The table below lists the maximum atomic spin moment, formation energy and mean nearest-neighbour distance of 7 crystals that contain silicon, all calculated with PBEsol in VASP.

```
crystal	max. spin moment of an atom (μB)	formation energy (eV/atom)	mean nearest-neighbour distance (Å)
Mn2SiTeO7 (Cm)	3.65	-1.74	1.8126
CuSiO3 (R3c)	0.60	-1.73	1.8153
Co2SiGe (P2_1/m)	0.27	-0.45	2.2801
Co2NiPtSi2Ge2 (Pmm2)	0.45	-0.37	2.3657
ZnFe2Co4Si (R-3m)	2.71	-0.27	2.3749
EuSiSb2 (P3m1)	6.73	0.00	2.7032
EuIn2SiGe (P4mm)	6.57	-0.09	2.8242
```

Of the crystals listed, EuIn2SiGe has the largest mean nearest-neighbour distance (2.8242 Å), while the smallest mean nearest-neighbour distance belongs to Mn2SiTeO7 (1.8126 Å). Sorting the crystals by mean nearest-neighbour distance reveals a general tendency for the formation energy to be higher where the mean nearest-neighbour distance is larger. A counterexample is provided by EuIn2SiGe, whose mean nearest-neighbour distance of 2.8242 Å is larger than the 2.7032 Å of EuSiSb2, while its formation energy of −0.09 eV/atom is lower than that of EuSiSb2, which is 0.00 eV/atom.

These calculations do not settle whether every crystal listed can be made, and some of them have so far existed only on paper.